Listed below are the elastic constant C33 and longitudinal speed of sound of 11 crystals that contain aluminium. All values were calculated at the MACE-MPA-0+D3(BJ) level, with MACE 0.3.16 used throughout. No conclusion on whether each of these crystals can be made is drawn from calculations of this kind. Some exist only on paper.

```json
[
  {"crystal": "Sc2Al2InN5", "structure": "R3m", "C33 (GPa)": 449.86, "longitudinal speed of sound (km/s)": 8.70},
  {"crystal": "Y2Sc2AlN5", "structure": "R-3m", "C33 (GPa)": 416.73, "longitudinal speed of sound (km/s)": 8.43},
  {"crystal": "GaAlN2", "structure": "P3m1", "C33 (GPa)": 370.95, "longitudinal speed of sound (km/s)": 8.24},
  {"crystal": "Sc4Al2GaInO12", "structure": "R3", "C33 (GPa)": 250.06, "longitudinal speed of sound (km/s)": 7.95},
  {"crystal": "AlInO3", "structure": "R32", "C33 (GPa)": 283.30, "longitudinal speed of sound (km/s)": 7.28},
  {"crystal": "HfAl2SnO6", "structure": "P4/mmm", "C33 (GPa)": 345.81, "longitudinal speed of sound (km/s)": 7.02},
  {"crystal": "ScAlIn2O6", "structure": "P-6m2", "C33 (GPa)": 265.89, "longitudinal speed of sound (km/s)": 6.86},
  {"crystal": "Lu2ScAlO6", "structure": "P-6m2", "C33 (GPa)": 238.32, "longitudinal speed of sound (km/s)": 6.21},
  {"crystal": "Al4AsP3O16", "structure": "I-4", "C33 (GPa)": 57.30, "longitudinal speed of sound (km/s)": 4.44},
  {"crystal": "InAlSb2", "structure": "P-4m2", "C33 (GPa)": 66.96, "longitudinal speed of sound (km/s)": 3.95},
  {"crystal": "AlGaInSb3", "structure": "P3m1", "C33 (GPa)": 96.79, "longitudinal speed of sound (km/s)": 3.94}
]
```

- The longitudinal speed of sound ranges from 3.94 km/s for AlGaInSb3 to 8.70 km/s for Sc2Al2InN5.
- Crystals with a higher longitudinal speed of sound tend to have a higher elastic constant C33 as well.
- Sc4Al2GaInO12 goes against this: its longitudinal speed of sound is higher than that of HfAl2SnO6 (7.95 km/s against 7.02 km/s), yet its elastic constant C33 is lower (250.06 GPa against 345.81 GPa).
- A mean longitudinal speed of sound of 8.46 km/s is obtained for the 3 crystals that contain nitrogen, compared with 5.96 km/s for the rest.